Minimum direct gap and volume per atom of crystals that contain silver

We begin with a table of 8 crystals that contain silver and their minimum direct gap and volume per atom. The values come from calculations with r2SCAN+rVV10, carried out in VASP. The column with the mean atomic mass is not calculated. Its values follow from the formula of each crystal.

```
crystal,structure,minimum direct gap (eV),mean atomic mass (u),volume per atom (Å³)
AgBr,rock salt,3.232,93.9,23.635
InAgAsCl,P3m1,0.726,83.3,27.598
Ag2O,Pn-3m,0.242,77.2,17.619
Ag2PdO2,Immm,1.111,70.8,13.406
CaAg2S2,P-3m1,1.241,64.0,20.431
TlAgGeF6,F-43m,3.461,55.4,16.638
AgIO4,I-42m,0.917,49.8,15.208
CuAgC4N6,Amm2,2.451,25.3,12.934
```

There is a tendency in the table for the volume per atom to be larger where the mean atomic mass is higher. An exception is Ag2PdO2. Its mean atomic mass (70.8 u) is higher than that of TlAgGeF6 (55.4 u), while its volume per atom (13.406 Å³) is smaller than that of TlAgGeF6 (16.638 Å³).

Among the crystals, 3 contain oxygen. Their mean volume per atom is 15.411 Å³, against 20.247 Å³ for the other crystals. Among the crystals in the table, InAgAsCl has the largest volume per atom (27.598 Å³), and CuAgC4N6 has the smallest volume per atom (12.934 Å³).